Change in volume per atom, distance to the site's neighbours and gap between filled and empty levels of point defects in crystals that contain zinc, calculated

This memo covers 6 point defects in crystals that contain zinc. For each, change in volume per atom, distance to the site's neighbours and gap between filled and empty levels were calculated with BEEF-vdW, using VASP.

| crystal | crystal structure | defect | change in volume (%) | mean distance to neighbours (Å) | gap between filled and empty levels (eV) |
|---|---|---|---|---|---|
| ZnTe | zinc blende | C-doped, cell of 32 atoms | -1.7 | 2.480 | 1.103 |
| ZnCu2GeS4 | I-42m | Si-doped, cell of 40 atoms | -0.8 | 2.170 | 0.489 |
| Cu2ZnSnS4 | I-4 | Rh-doped, cell of 32 atoms | -0.1 | 2.325 | 0.000 |
| ZnSiO3 | R-3 | B-doped, cell of 40 atoms | 0.0 | 2.077 | 0.000 |
| ZnO | wurtzite | Se-doped, cell of 36 atoms | 2.5 | 2.293 | 0.453 |
| ZnS | zinc blende | Te-doped, cell of 32 atoms | 2.6 | 2.599 | 1.837 |

Sorting by distance to the site's neighbours roughly sorts by gap between filled and empty levels too. A larger distance to the site's neighbours mostly means a larger gap between filled and empty levels. An exception: Rh-doped Cu2ZnSnS4 has a larger distance to the site's neighbours than Si-doped ZnCu2GeS4 (2.325 Å, 2.170 Å), but a smaller gap between filled and empty levels (0.000 eV, 0.489 eV).